## Results for crystals with the wurtzite structure: band gap and density

We calculated band gap and density for 8 crystals with the wurtzite structure with HSE06. The unnamed code was used for all runs. The results are listed below.

```
crystal  band gap (eV)  density (g/cm³)
InAs              0.39             5.52
CuI               2.62             5.54
GaN               3.20             6.11
MgTe              3.32             3.73
MgSe              3.62             3.26
MgS               4.54             2.06
MgO               5.16             2.84
AlN               5.63             3.28
```

- Crystals with a higher density mostly have a smaller band gap.
- An exception: GaN has a higher density than InAs (6.11 g/cm³ against 5.52 g/cm³), yet its band gap of 3.20 eV is larger than the 0.39 eV of InAs.
- Another case is AlN compared with MgS. AlN has the higher density of the two, 3.28 g/cm³, while MgS has 2.06 g/cm³. However, the band gap of AlN is 5.63 eV, which is larger than the value for MgS, 4.54 eV.